This step of the workflow collects the effective electron mass and effective hole mass of 15 sheets that contain selenium, each calculated with LDA using GPAW. Before these calculations, the structures had been relaxed with a different method, r2SCAN+D3(BJ).

| crystal | form | electron mass (mₑ) | hole mass (mₑ) |
|---|---|---|---|
| WSeS | 3 layers | 0.57 | 0.699 |
| ZrSeS | 2 layers | 0.55 | 0.204 |
| MoSeS | 2 layers | 0.50 | 1.311 |
| Hf3SeS5 | 3 layers | 0.41 | 0.224 |
| W2MoSeS5 | 2 layers | 0.39 | 0.984 |
| WTeSe | single layer | 0.36 | 0.519 |
| SnSeS | single layer | 0.33 | 0.347 |
| HfSe2 | 2 layers | 0.32 | 0.158 |
| HfSeS | single layer | 0.32 | 0.173 |
| Ga4TeSeS2 | 2 layers | 0.17 | 0.204 |
| Ga2SeS | 2 layers | 0.17 | 2.868 |
| GaInSe2 | 2 layers | 0.14 | 2.732 |
| GaSe | 3 layers | 0.13 | 2.522 |
| Sb6Te4Se4S | 2 layers | 0.10 | 0.450 |
| BiSb3Te5Se | single layer | 0.10 | 0.591 |

For these crystals, the effective electron mass does not follow the effective hole mass in any clear way. If only the 4 crystals that contain gallium are considered, the mean effective electron mass is 0.15 mₑ. The remaining crystals give a mean of 0.36 mₑ.